Crystals of space group I-42d that contain oxygen: shear modulus and lattice parameter c

Calculated values of shear modulus and lattice parameter c for 12 crystals of space group I-42d that contain oxygen follow. All runs used PBEsol in Quantum ESPRESSO.

```
crystal  shear modulus (GPa)   c (Å)
Al2CO                   78.0  9.2033
AlAgO2                  14.5  8.2548
SnO2                     5.4  7.8511
GeO2                    17.6  7.4953
SiO2                    29.2  7.3281
Cd2GeO4                 17.4  6.8753
AgBO2                   84.3  6.7669
Mg2GeO4                 34.1  6.6920
Zn2GeO4                 37.2  6.6277
LiBO2                  113.8  6.5373
NaBO2                   93.3  6.3877
CO2                    127.0  5.9450
```

As a rule, a larger lattice parameter c goes with a lower shear modulus in this table. Compare Al2CO and Cd2GeO4: the lattice parameter c is 9.2033 Å against 6.8753 Å, the shear modulus 78.0 GPa against 17.4 GPa, so Al2CO combines a larger lattice parameter c with a shear modulus that is higher. The shear modulus averages 97.1 GPa over the 3 crystals that contain boron and 40.0 GPa over all others.